The values in the following table are the densities of states near the Fermi level of 8 crystals that contain ruthenium. I obtained them from r2SCAN calculations carried out in GPAW. Before these calculations I relaxed the crystal structures with a different method, PBEsol. The mean atomic mass in the table is not a result of the calculations. It follows directly from the formula.

| crystal | structure | DOS within 0.2 eV of the Fermi level (states/eV per atom) | mean atomic mass (u) |
|---|---|---|---|
| NbRu | R-3m | 1.2 | 97.0 |
| NbRu | Cmmm | 1.1 | 97.0 |
| NbRuMo2 | Heusler | 1.1 | 96.5 |
| RuO2 | rutile | 0.5 | 44.4 |
| Al4CuRu | P4/mmm | 0.5 | 45.4 |
| CoNiRuGe6 | P3m1 | 0.4 | 72.7 |
| HfRuB | P-62m | 0.2 | 96.8 |
| TaAlRu2 | P4/mmm | 0.2 | 102.5 |

Sorting the crystals by density of states near the Fermi level brings no clear order into their mean atomic mass.